Computed minimum direct gaps of crystals that contain selenium

What you see in the table are the minimum direct gaps of 10 crystals that contain selenium, calculated with SCAN using GPAW 26.7.0. These calculations use structures that were relaxed with a different method, rev-vdW-DF2. Unlike the other columns, the mean atomic mass is fixed by the formula alone.

```
crystal       structure  minimum direct gap (eV)  mean atomic mass (u)
GaAsP2Se6          P2_1                    0.754                    68
Ge4TeSeS2            Cm                    1.044                    70
ScGe2SbSe5         P3m1                    0.755                    79
SnSe               Pnma                    0.911                    99
Hf2PtSn2Se10       P3m1                    1.213                   105
Mo2Te3Se           P3m1                    0.865                   109
WSe2           P6_3/mmc                    1.568                   114
WMoTe2Se2          P3m1                    1.200                   115
W3MoTe4Se4         P3m1                    0.570                   123
PbSe          rock salt                    0.562                   143
```

Knowing the minimum direct gap of a crystal here doesn't let you guess its mean atomic mass. There is no clear pattern between them. If you scan the minimum direct gap column, the top value belongs to WSe2 with 1.568 eV and the bottom value to PbSe with 0.562 eV.

These results say nothing about whether every crystal here can be made. Some are known only on paper.